### Minimum direct gap and effective electron mass of crystals that contain zinc

Calculated with r2SCAN in GPAW, the minimum direct gap and effective electron mass of 11 crystals that contain zinc are listed here. Mean atomic masses come from the formulas, not from the calculations.

| crystal | structure | minimum direct gap (eV) | mean atomic mass (u) | electron mass (mₑ) |
|---|---|---|---|---|
| ZnHgSe2 | P3m1 | 0.3 | 106 | 0.042 |
| Zn4TeSe3 | P-43m | 1.6 | 78 | 0.129 |
| ZnCd2SeS2 | Imm2 | 1.6 | 72 | 0.141 |
| Ba2ZnTeO6 | Fm-3m | 1.6 | 56 | 0.239 |
| Mg3Zn3Al4N8 | C2 | 2.7 | 27 | 0.247 |
| MgZn3O4 | I-42m | 1.8 | 36 | 0.252 |
| ZnSiN2 | Pna2_1 | 4.2 | 30 | 0.342 |
| Ca3ZnO4 | Cmmm | 3.7 | 31 | 0.363 |
| Zn3Pb3Te5S | P3m1 | 1.5 | 124 | 0.486 |
| ZnBe2F6 | C222 | 6.7 | 22 | 0.762 |
| Zn6WMoN8 | Pm | 2.8 | 49 | 1.494 |

At the ends of the minimum direct gap range stand ZnHgSe2, with 0.3 eV, and ZnBe2F6, with 6.7 eV. Crystals with a larger minimum direct gap mostly have a lower mean atomic mass. The tendency fails for Ca3ZnO4 and Mg3Zn3Al4N8: minimum direct gap 3.7 eV against 2.7 eV, mean atomic mass 31 u against 27 u. The crystal with the larger minimum direct gap, Ca3ZnO4, has the higher mean atomic mass. Averaged over the 3 crystals that contain selenium, the minimum direct gap is 1.2 eV, against 3.1 eV for the rest.